# The Poisson's ratio, shear modulus and density of crystals of two elements

This table collects the Poisson's ratio, shear modulus and density of 16 crystals of two elements. Each value was calculated in VASP with PBEsol.

```
crystal  structure  Poisson's ratio  shear modulus (GPa)  density (g/cm³)
WMo           Cmmm           0.2986                139.3             14.9
CrW      CsCl type           0.3039                137.4             14.6
FeNi5         Pmmm           0.2950                105.8              9.2
VAl3        I4/mmm           0.1777                104.8              3.8
NbSe     NiAs type           0.2826                 84.1              8.3
MnAl2       P4/mmm           0.2123                 77.8              3.9
PdPt        P4/mmm           0.3702                 70.8             17.0
Ta2Mo        P-3m1           0.3681                 66.4             15.1
Gd2O3        P-4m2           0.3197                 45.9              7.6
Ga12Mo        Im-3           0.2688                 45.0              7.2
HfSe2       Pca2_1           0.3080                 37.1              8.4
Ag3Au       P4/mmm           0.3785                 34.8             12.9
InAs     NiAs type           0.3432                 24.4              6.9
LiPb        P4/mmm           0.3211                 14.7              8.2
MgCd        P4/mmm           0.3895                 11.9              5.5
KLi3         Fm-3m           0.4470                  1.0              0.8
```

Crystals with a higher shear modulus tend to have a lower Poisson's ratio. The trend does not hold for WMo and MnAl2. Although the shear modulus of WMo is higher, at 139.3 GPa compared with 77.8 GPa, its Poisson's ratio is higher: 0.2986 against 0.2123. A further exception is CrW against Ga12Mo: its shear modulus is higher (137.4 GPa against 45.0 GPa), yet its Poisson's ratio is higher (0.3039 against 0.2688).